The table below lists the band gap and mean nearest-neighbour distance of 14 films with (100) faces that contain oxygen, which we calculate with PBE in Quantum ESPRESSO.

```
crystal,crystal structure,film,band gap (eV),mean nearest-neighbour distance (Å)
La2BiO2(100),I4/mmm,6.1 Å,0.000,2.475
SrBiBrO2(100),Cmcm,11.7 Å,1.529,2.421
La2CuO4(100),I4/mmm,6.0 Å,0.000,2.157
ZrO2(100),P4_2/nmc,12.7 Å,3.320,2.064
YNbO4(100),P2_1,10.4 Å,2.860,1.996
PtIrO4(100),Cmmm,6.4 Å,0.000,1.992
Ti4O5(100),I4/m,6.6 Å,0.000,1.982
MgO(100),P4_2/mnm,13.9 Å,2.960,1.934
TiNbO4(100),–,"10 Å, O at the surface",0.000,1.932
AlIn2Cu3O6(100),C2/m,21.4 Å,0.174,1.902
TiO2(100),C2/m,17.6 Å,2.770,1.851
BaSeO4(100),Pnma,13.7 Å,3.509,1.843
VO2(100),rutile,6.9 Å,0.000,1.840
Na4ZrCO6(100),C2,14.0 Å,2.874,1.825
```

For mean nearest-neighbour distance, the values run between 1.825 Å for Na4ZrCO6(100) and 2.475 Å for La2BiO2(100). Sorting by band gap does not bring the mean nearest-neighbour distance values into any clear order.